Films that contain germanium: ionisation energy, electron affinity and minimum direct gap

For 9 films that contain germanium we have calculated the ionisation energy, electron affinity and minimum direct gap with PBE0@PBE, and the runs were done in GPAW. The results are tabulated below. The crystal structures had been relaxed beforehand with PBE.

```json
[
  {"crystal": "Ge5Te3SeS(010)", "crystal structure": "Cm", "film": "6.2 Å", "ionisation energy (eV)": 5.6, "electron affinity (eV)": 3.82, "minimum direct gap (eV)": 1.767},
  {"crystal": "GeTe(11-20)", "crystal structure": "R3m", "film": "8.5 Å", "ionisation energy (eV)": 5.3, "electron affinity (eV)": 3.65, "minimum direct gap (eV)": 1.904},
  {"crystal": "SiGe6(100)", "crystal structure": "C2/m", "film": "16.3 Å, H-capped", "ionisation energy (eV)": 5.1, "electron affinity (eV)": 3.23, "minimum direct gap (eV)": 2.074},
  {"crystal": "SiGe(110)", "crystal structure": "zinc blende", "film": "15.8 Å, H-capped", "ionisation energy (eV)": 5.2, "electron affinity (eV)": 3.00, "minimum direct gap (eV)": 2.217},
  {"crystal": "Ge4Se5S3(100)", "crystal structure": "C2", "film": "15.3 Å", "ionisation energy (eV)": 6.8, "electron affinity (eV)": 3.77, "minimum direct gap (eV)": 2.988},
  {"crystal": "Ge3SeO5(001)", "crystal structure": "–", "film": "11 Å, Se at the surface", "ionisation energy (eV)": 7.5, "electron affinity (eV)": 4.36, "minimum direct gap (eV)": 3.145},
  {"crystal": "GeSnO4(100)", "crystal structure": "P-42_1m", "film": "7.0 Å", "ionisation energy (eV)": 9.7, "electron affinity (eV)": 5.83, "minimum direct gap (eV)": 3.911},
  {"crystal": "GeO2(001)", "crystal structure": "–", "film": "11 Å, O at the surface", "ionisation energy (eV)": 9.9, "electron affinity (eV)": 5.30, "minimum direct gap (eV)": 4.642},
  {"crystal": "Sr3Ge2PbCl12(11-20)", "crystal structure": "–", "film": "8 Å, Ge at the surface", "ionisation energy (eV)": 7.7, "electron affinity (eV)": 2.41, "minimum direct gap (eV)": 5.361}
]
```

For minimum direct gap, the extremes are Sr3Ge2PbCl12(11-20) at 5.361 eV and Ge5Te3SeS(010) at 1.767 eV, the former being the largest and the latter the smallest in the set. Taken across the table, the crystals with the higher ionisation energy mostly show the larger minimum direct gap too.

It does not hold for Ge5Te3SeS(010) against SiGe6(100): ionisation energy 5.6 eV against 5.1 eV, but minimum direct gap 1.767 eV against 2.074 eV, so the minimum direct gap of Ge5Te3SeS(010) is smaller. Taking only the 3 crystals that contain oxygen gives a mean minimum direct gap of 3.899 eV. The rest of the table gives 2.718 eV.